Calculations with r2SCAN in the unnamed code gave the mean nearest-neighbour distance, formation energy and effective electron mass of 13 crystals that contain tin, which are collected in the table below. The column of mean atomic mass followed from the formula alone and was not part of the calculated results.

```
crystal,structure,mean nearest-neighbour distance (Å),formation energy (eV/atom),mean atomic mass (u),electron mass (mₑ)
Li6Si2SnF18,P3,1.818,-3.24,20.7,1.559
Hf3SnO8,Cmmm,2.186,-3.18,65.2,0.673
Zr2TiSnO8,Pmma,2.033,-3.11,39.8,1.094
Li6SiSn2F18,P3,1.885,-3.10,24.0,0.965
Li2SnF6,P321,1.961,-2.96,27.4,0.775
Zr4TiSn3O16,Pmm2,2.055,-2.94,42.7,0.771
CeSnO4,P4/nmm,2.264,-2.57,53.8,0.336
CeSnO4,P4/mmm,2.254,-2.53,53.8,0.313
SrSnO3,Pnma,2.152,-2.48,50.9,0.358
ZrSnPb2O6,Pmm2,2.105,-2.15,72.0,0.355
Zn2Sn2SbP3,C2,2.450,-0.20,72.9,0.072
ZnSnSbP,Cc,2.487,-0.16,84.2,0.048
SnC7,P-43m,1.714,1.35,25.3,0.456
```

Of the crystals in the table, ZnSnSbP had the largest mean nearest-neighbour distance, at 2.487 Å, and SnC7 the smallest, at 1.714 Å. On the whole, where the mean nearest-neighbour distance was larger, the mean atomic mass was higher too. One exception was CeSnO4 (P4/nmm), whose mean nearest-neighbour distance of 2.264 Å was larger than the 2.105 Å of ZrSnPb2O6, while its mean atomic mass, 53.8 u, was lower than that of ZrSnPb2O6, 72.0 u.

Whether every one of these crystals could be synthesised was not addressed by the calculations. Some were known only as hypothetical structures.